Calculations with LDA in VASP 6.6.1 provided the Fermi velocity and maximum atomic spin moment of 7 crystals of the WC type, which are presented in the following table. All structures were first relaxed using PBEsol, and the present calculations were performed on these relaxed structures.

| crystal | mean Fermi velocity (×10⁵ m/s) | max. spin moment of an atom (μB) |
|---|---|---|
| FeNi | 2.9 | 2.2 |
| CoPd | 3.3 | 1.8 |
| CoPt | 3.6 | 1.8 |
| CoRh | 3.0 | 1.7 |
| CoAg | 2.7 | 1.6 |
| CoCu | 2.8 | 1.5 |
| TiAu | 2.1 | 0.2 |

With a maximum atomic spin moment of 2.2 μB, FeNi stands at the top of the set. TiAu stands at the bottom, with 0.2 μB. In the majority of cases, the crystals of higher Fermi velocity are also those of larger maximum atomic spin moment. An exception is CoPd. Its Fermi velocity (3.3 ×10⁵ m/s) is higher than that of FeNi (2.9 ×10⁵ m/s), yet its maximum atomic spin moment, 1.8 μB, is smaller than the 2.2 μB of FeNi.